## Calculated band gaps of crystals that contain oxygen

In the following table, 18 crystals that contain oxygen are compared by their band gaps, as calculated with PBEsol in GPAW. The crystal structures were relaxed beforehand with PBE. Unlike the other columns, the mean atomic mass is derived from the formula rather than from the calculations.

| crystal | structure | band gap (eV) | mean atomic mass (u) |
|---|---|---|---|
| TaPb2BiO6 | P4/mmm | 0.0 | 90.0 |
| ZrHfPb2O6 | Pmm2 | 2.5 | 78.0 |
| MgCdPb2O4 | Pm | 2.0 | 76.9 |
| ScPb2BiO6 | P4/mmm | 0.0 | 76.4 |
| BaCdO2 | P4/mmm | 0.0 | 70.4 |
| Ir2WMoO8 | Pmmm | 0.0 | 66.0 |
| La3YO6 | P3m1 | 3.9 | 60.2 |
| TaAlO4 | Cmc2_1 | 3.3 | 45.3 |
| Sr2ZrTiO6 | Fm-3m | 2.4 | 41.0 |
| Ge2SnO6 | C222 | 2.3 | 40.0 |
| Y2ScAlO6 | R-3 | 4.3 | 34.6 |
| Fe3O4 | Fd-3m | 0.0 | 33.1 |
| CrMoO6 | P4/mmm | 0.0 | 30.5 |
| CaTiO3 | cubic perovskite | 1.8 | 27.2 |
| TiO2 | Pbcn | 2.6 | 26.6 |
| FeSO4 | Cmcm | 0.0 | 25.3 |
| TiSi3O8 | Immm | 1.7 | 21.7 |
| ScHO2 | Pnma | 4.6 | 19.5 |

Within this set, the mean atomic mass does not follow the band gap in any recognizable way. The 3 crystals that contain scandium have a mean band gap of 3.0 eV, compared with 1.5 eV for the rest.